This table gathers band gap and mean nearest-neighbour distance for 10 films that contain chlorine. All of them came from PBEsol calculations run in the unnamed code.

| crystal | crystal structure | film | band gap (eV) | mean nearest-neighbour distance (Å) |
|---|---|---|---|---|
| KNa2Cl3(010) | Immm | 14.8 Å | 4.932 | 2.837 |
| NaLiCl2(11-20) | R-3m | 11.3 Å | 4.756 | 2.495 |
| ThCl4(110) | I4_1/amd | 17.9 Å | 3.676 | 2.686 |
| PbClF(100) | P4/nmm | 10.2 Å | 3.444 | 2.589 |
| LiAgCl2(10-10) | R-3m | 5.4 Å | 2.467 | 2.410 |
| CuCl(110) | zinc blende | 9.4 Å | 1.136 | 2.243 |
| Zn6As3BrCl2(10-10) | P31m | 12.3 Å | 0.643 | 2.359 |
| Mn3Co3Cl2F10(100) | – | 10 Å, Cl at the surface | 0.000 | 2.075 |
| SmClO(100) | P4/nmm | 3.9 Å | 0.000 | 2.403 |
| Sr2FeClO3(100) | P4/nmm | 7.7 Å | 0.000 | 2.206 |

Where the band gap was larger, the mean nearest-neighbour distance was usually larger too. A counterexample came from CuCl(110) and SmClO(100): with 1.136 eV the band gap of CuCl(110) was larger than the 0.000 eV of SmClO(100), but its mean nearest-neighbour distance of 2.243 Å was smaller than 2.403 Å.